### Crystals of space group Immm that contain palladium: lattice parameter b and lattice parameter a

I calculated the lattice parameter b and lattice parameter a of 8 crystals of space group Immm that contain palladium with PBEsol. The program used was CP2K. The results are collected in the table.

<table>
<tr><th>crystal</th><th>b (Å)</th><th>a (Å)</th></tr>
<tr><td>Ca2MgPd2</td><td>5.904</td><td>4.3354</td></tr>
<tr><td>Ca2CdPd2</td><td>5.849</td><td>4.4696</td></tr>
<tr><td>Ca2AgPd2</td><td>5.721</td><td>4.4687</td></tr>
<tr><td>Sr2PdSe3</td><td>4.894</td><td>4.1562</td></tr>
<tr><td>Sr2PdS3</td><td>4.636</td><td>4.0278</td></tr>
<tr><td>Ba2PdO3</td><td>4.100</td><td>3.8678</td></tr>
<tr><td>PdPb2O3</td><td>4.047</td><td>3.6112</td></tr>
<tr><td>Sr2PdO3</td><td>3.990</td><td>3.5241</td></tr>
</table>

The table spans values of the lattice parameter b from 3.990 Å to 5.904 Å. The top value is found for Ca2MgPd2. The bottom value is found for Sr2PdO3. The columns for lattice parameter b and lattice parameter a show a trend. The lattice parameter a mostly increases as the lattice parameter b increases.

The trend does not hold for Ca2MgPd2 and Ca2CdPd2. Ca2MgPd2 has a lattice parameter b of 5.904 Å, while Ca2CdPd2 has 5.849 Å. However, Ca2MgPd2 has a lattice parameter a of 4.3354 Å, which is smaller than the 4.4696 Å of Ca2CdPd2. The series Sr2PdO3 3.990 Å, Sr2PdS3 4.636 Å, Sr2PdSe3 4.894 Å follows one group of the periodic table downward. The lattice parameter b becomes larger at every step. The 3 crystals that contain calcium have a mean lattice parameter b of 5.825 Å. The other crystals have a mean lattice parameter b of 4.333 Å.